# Results for films with (001) faces: work function, density of states near the Fermi level and surface energy

In this table you will find 7 films with (001) faces. I computed their work function, density of states near the Fermi level and surface energy with PBE, running ABINIT.

| crystal | crystal structure | film | work function (eV) | DOS within 0.2 eV of the Fermi level (states/eV per atom) | surface energy (J/m²) |
|---|---|---|---|---|---|
| Te(001) | Pm-3m | 9.6 Å | 4.428 | 0.7 | 0.2 |
| VO2(001) | P4_2/mnm | 7.1 Å | 4.793 | 0.5 | 1.2 |
| AlCo2Bi(001) | P2_1 | 5.0 Å | 4.061 | 1.9 | 0.7 |
| PtSn4(001) | Ccce | 9.8 Å | 4.340 | 0.5 | 0.6 |
| TiSi2(001) | Cmcm | 7.2 Å | 4.438 | 0.5 | 1.6 |
| Zr2Ag(001) | I4/mmm | 6.1 Å | 3.727 | 1.9 | 2.3 |
| MoSi2(001) | I4/mmm | 3.9 Å | 4.421 | 1.1 | 2.3 |

I find the largest work function for VO2(001), at 4.793 eV, and the smallest for Zr2Ag(001), at 3.727 eV. If I compare two crystals from the table, the one with the higher density of states near the Fermi level more often than not has the smaller work function. Not every pair fits. For Te(001) and PtSn4(001) the density of states near the Fermi level is 0.7 states/eV per atom and 0.5 states/eV per atom, the work function 4.428 eV and 4.340 eV, so Te(001) has the larger work function in spite of its higher density of states near the Fermi level.